Calculated minimum direct gaps of crystals that contain aluminium

For 9 crystals that contain aluminium, the minimum direct gaps were calculated with RPBE using PySCF 2.15.1. The results are given in the table below. All crystal structures had been relaxed with PBEsol before these calculations. The values of mean atomic mass were taken from the formulas and were not part of the computed results.

| crystal | minimum direct gap (eV) | mean atomic mass (u) |
|---|---|---|
| GaAlN2 (P3m1) | 2.861 | 31 |
| AlIn2Sb3 (Cc) | 0.356 | 104 |
| Al3As2P (P3m1) | 2.214 | 44 |
| AlBN2 (P3m1) | 5.101 | 16 |
| InAlSb2 (P3m1) | 0.582 | 96 |
| AlGaO3 (Cm) | 3.286 | 29 |
| AlBiO3 (R3c) | 2.918 | 57 |
| AlCuO2 (P6_3/mmc) | 2.667 | 31 |
| AlIn2P3 (Cc) | 1.488 | 58 |

On the whole, the minimum direct gap and the mean atomic mass moved in opposite directions: crystals whose minimum direct gap was larger mostly had a lower mean atomic mass. Compared with AlCuO2, AlBiO3 had a larger minimum direct gap (2.918 eV against 2.667 eV) but a higher mean atomic mass (57 u against 31 u), contrary to the trend. The largest minimum direct gap in the set belonged to AlBN2, at 5.101 eV, while AlIn2Sb3 had the smallest minimum direct gap, at 0.356 eV.